### The density, volume per atom and formation energy of selected crystals that contain tantalum, as calculated

What follows is a table of density, volume per atom and formation energy for 7 crystals that contain tantalum, computed with SIESTA at the PBE level.

```
crystal         density (g/cm³)  volume per atom (Å³)  formation energy (eV/atom)
TaAlAs (C2)                 9.4                  16.6                       -0.21
TaW4Mo3 (Pm)               15.1                  16.6                        0.08
TaW12Mo (P-1)              18.1                  16.3                       -0.04
ZrTaSi4 (Pmma)              6.7                  16.0                       -0.46
TaNbSi4 (Pmma)              7.0                  15.2                       -0.34
LaYTaNbO8 (C2)              6.5                  13.4                       -3.26
TaW3O8 (P2/m)              10.4                  11.5                       -2.06
```

Across the table, crystals with a higher formation energy tend to have a larger volume per atom as well, although the trend is not strict. An example that runs the other way is TaW12Mo, whose formation energy of -0.04 eV/atom is higher than the -0.21 eV/atom of TaAlAs, while its volume per atom, 16.3 Å³, is smaller than the 16.6 Å³ found for TaAlAs.

Volumes calculated with PBE tend to be slightly larger than measured, which makes the resulting densities slightly too low.